The table below covers 17 films that contain cadmium and gives the electron affinity, band gap and ionisation energy of each. HSE06 calculations in VASP 6.6.1 supply every value. The crystal structures come from an earlier relaxation with PBEsol.

| crystal | crystal structure | film | electron affinity (eV) | band gap (eV) | ionisation energy (eV) |
|---|---|---|---|---|---|
| CaCd2As2(11-20) | P-3m1 | 6.6 Å | 3.82 | 0.8 | 4.644 |
| CdPbTe2(11-20) | R-3m | 8.8 Å | 3.92 | 1.1 | 5.047 |
| CdHgTeS(11-20) | R3m | 8.7 Å | 4.17 | 1.7 | 5.865 |
| CdHg2Se3(11-20) | P3m1 | 6.5 Å | 4.18 | 1.7 | 5.895 |
| CdO(110) | zinc blende | 5.4 Å | 4.43 | 1.9 | 6.372 |
| Cd2HgSeS2(11-20) | P3m1 | 8.4 Å | 4.15 | 2.1 | 6.276 |
| Cd3Se2S(10-10) | – | 11 Å, S at the surface | 4.18 | 2.2 | 6.414 |
| CdHgTeSe(11-20) | R3m | 4.5 Å | 3.56 | 2.2 | 5.809 |
| CdSe(110) | zinc blende | 6.4 Å | 3.75 | 2.4 | 6.172 |
| Cd2HgTe2Se(11-20) | P3m1 | 4.5 Å | 3.34 | 2.5 | 5.791 |
| ZnCdHgSe3(11-20) | P3m1 | 4.2 Å | 3.57 | 2.6 | 6.181 |
| CdS(110) | zinc blende | 10.3 Å | 3.95 | 2.6 | 6.582 |
| CdHgS2(11-20) | P3m1 | 6.2 Å | 3.86 | 2.6 | 6.508 |
| Cd2PCl(11-20) | P3m1 | 4.3 Å | 3.32 | 2.8 | 6.122 |
| MgCdSe2(11-20) | R3m | 6.4 Å | 3.47 | 3.0 | 6.418 |
| MgZn3CdSe5(11-20) | R3m | 8.2 Å | 3.49 | 3.0 | 6.473 |
| Zn3CdHgS5(11-20) | R3m | 3.9 Å | 3.43 | 3.2 | 6.605 |

Crystals with a larger band gap mostly have a smaller electron affinity. Cd3Se2S(10-10) breaks the pattern relative to CaCd2As2(11-20). Its band gap is larger (2.2 eV against 0.8 eV), while its electron affinity is larger (4.18 eV against 3.82 eV).

Averaged over the 3 crystals that contain zinc, the electron affinity comes to 3.50 eV. The other crystals give a mean of 3.86 eV. CdO(110) has the largest electron affinity in the table, at 4.43 eV, and Cd2PCl(11-20) has the smallest, at 3.32 eV.